Electron affinity, band gap and ionisation energy calculated for films that contain sulfur

What follows is a table of 7 films that contain sulfur. The electron affinity, band gap and ionisation energy given for each were calculated in GPAW with PBE. Before these calculations were made, the structures were relaxed with r2SCAN, a different method.

| crystal | crystal structure | film | electron affinity (eV) | band gap (eV) | ionisation energy (eV) |
|---|---|---|---|---|---|
| BaS(11-20) | NiAs type | 8.7 Å | 1.98 | 2.120 | 4.1 |
| NaYS2(11-20) | R-3m | 7.9 Å | 2.55 | 2.445 | 5.0 |
| K2S(111) | antifluorite | 12.7 Å | 1.14 | 1.929 | 3.1 |
| MgPbS2(010) | Pmmn | 17.1 Å | 3.15 | 1.483 | 4.6 |
| PbS(11-20) | P6_3mc | 8.2 Å | 3.48 | 1.121 | 4.6 |
| Zn2BeSeS2(010) | Imm2 | 22.2 Å | 3.21 | 2.636 | 5.8 |
| CdHgS2(100) | Pmn2_1 | 4.2 Å | 3.86 | 2.033 | 5.9 |

As a broad tendency, the crystals with the higher ionisation energy are also those with the larger electron affinity, but the tendency admits exceptions. One departure from the rule is found in NaYS2(11-20), whose ionisation energy of 5.0 eV is higher than the 4.6 eV of PbS(11-20), while its electron affinity of 2.55 eV is smaller than the 3.48 eV of PbS(11-20). The electron affinity spans a range from 1.14 eV for K2S(111) up to 3.86 eV for CdHgS2(100).